**Effective hole mass, volume per atom and minimum direct gap of crystals of space group I-4m2**

The table lists the effective hole mass, volume per atom and minimum direct gap of 19 crystals of space group I-4m2, calculated with PBE in VASP.

| crystal | hole mass (mₑ) | volume per atom (Å³) | minimum direct gap (eV) |
|---|---|---|---|
| LuTaO4 | 2.946 | 14.39 | 3.0 |
| NaAlH4 | 0.920 | 12.22 | 2.3 |
| YScAl2Ga4N8 | 1.520 | 12.61 | 2.2 |
| Mg5TeSe2S2 | 0.682 | 26.59 | 2.0 |
| NbBiO4 | 0.798 | 16.09 | 2.0 |
| Sc2GaInN4 | 0.820 | 11.59 | 1.6 |
| Mg2Zn3O5 | 0.870 | 12.30 | 1.5 |
| Zn4BeSe5 | 0.267 | 22.28 | 1.5 |
| Na2TiPbO4 | 0.854 | 13.64 | 1.3 |
| Al3SbAs2 | 0.195 | 25.66 | 1.1 |
| Al3Sb2As | 0.172 | 27.92 | 0.9 |
| Na5SrCaP3 | 0.848 | 25.99 | 0.8 |
| Ti3NiPt2Ge3 | 0.736 | 17.02 | 0.8 |
| Al2Ga3As5 | 0.118 | 23.68 | 0.7 |
| ZnCd2Se3 | 0.164 | 27.63 | 0.6 |
| GaIn4P5 | 0.114 | 25.27 | 0.5 |
| K5SrCaP3 | 0.636 | 33.19 | 0.5 |
| AlGa4As5 | 0.075 | 23.73 | 0.4 |
| YAlGa2N4 | 0.229 | 11.07 | 0.4 |

Where the minimum direct gap is larger, the effective hole mass is mostly larger as well. Against this, Zn4BeSe5 has a larger minimum direct gap than Na5SrCaP3 (1.5 eV against 0.8 eV) but a smaller effective hole mass (0.267 mₑ against 0.848 mₑ). The same reversal holds for Mg5TeSe2S2 relative to Na2TiPbO4: a larger minimum direct gap (2.0 eV against 1.3 eV) together with a smaller effective hole mass (0.682 mₑ against 0.854 mₑ). LuTaO4 has the largest effective hole mass in the table (2.946 mₑ), AlGa4As5 the smallest effective hole mass (0.075 mₑ). Averaged over the 4 crystals that contain oxygen, the effective hole mass is 1.367 mₑ. Over the others it is 0.500 mₑ.